Calculations with r2SCAN in VASP were carried out for 11 indium-doped crystals, and the resulting density of states near the Fermi level and change in volume per atom are collected below.

| crystal | crystal structure | defect | DOS within 0.4 eV of the Fermi level (states/eV per atom) | change in volume (%) |
|---|---|---|---|---|
| Ge5C | I-4m2 | In-doped, cell of 30 atoms | 0.12 | 5.0 |
| TaSiC2 | P3m1 | In-doped, cell of 32 atoms | 0.17 | 2.8 |
| Cd3SnTe4 | P4/mmm | In-doped, cell of 32 atoms | 0.20 | -0.5 |
| NaSn5 | P-42_1m | In-doped, cell of 24 atoms | 0.22 | 0.7 |
| Li2CdAu | Heusler | In-doped, cell of 32 atoms | 0.28 | 0.6 |
| Al5Ag | C2/m | In-doped, cell of 36 atoms | 0.33 | 1.5 |
| ZrAl2 | P6_3/mmc | In-doped, cell of 36 atoms | 0.34 | 1.0 |
| Ti3NbO8 | Cmmm | In-doped, cell of 24 atoms | 0.40 | 2.6 |
| RhO2 | P4_2/mnm | In-doped, cell of 24 atoms | 0.57 | 3.1 |
| AlRu | CsCl type | In-doped, cell of 32 atoms | 0.62 | 1.8 |
| Nb6BiSb | Pm-3 | In-doped, cell of 32 atoms | 0.83 | 0.3 |

Of the crystals listed, In-doped Ge5C has the largest change in volume per atom, at 5.0 %, and In-doped Cd3SnTe4 the smallest, at -0.5 %. Within this set, the density of states near the Fermi level cannot be inferred from the change in volume per atom, as no clear relation between them is seen.